### Crystals of space group P4_12_12, birefringence, lattice parameter a and effective electron mass

For 10 crystals of space group P4_12_12 I computed the birefringence, lattice parameter a and effective electron mass using PBEsol as implemented in VASP. The values are collected below.

| crystal | birefringence, extraordinary less ordinary index | a (Å) | electron mass (mₑ) |
|---|---|---|---|
| CO2 | 0.005 | 4.029 | 0.92 |
| GeO2 | -0.008 | 4.981 | 0.45 |
| SiO2 | -0.004 | 5.046 | 0.54 |
| SnF2 | 0.005 | 5.049 | 0.66 |
| LiAlO2 | -0.020 | 5.173 | 0.47 |
| LiGaO2 | -0.036 | 5.301 | 0.40 |
| NaAlO2 | -0.016 | 5.342 | 0.42 |
| LiScO2 | -0.068 | 5.575 | 0.61 |
| SO2 | 0.084 | 5.766 | 5.77 |
| TiO2 | 0.000 | 5.900 | 0.92 |

Of all entries, SO2 comes out with the highest birefringence (0.084), while LiScO2 has the lowest (-0.068). Where the effective electron mass is larger, the birefringence tends to be higher too, with some exceptions. An exception I find is LiScO2, whose effective electron mass (0.61 mₑ) is larger than that of GeO2 (0.45 mₑ) while its birefringence (-0.068) is lower than that of GeO2 (-0.008). In the series CO2 0.005, SiO2 -0.004, GeO2 -0.008, where only one element changes down its group, the birefringence decreases every time.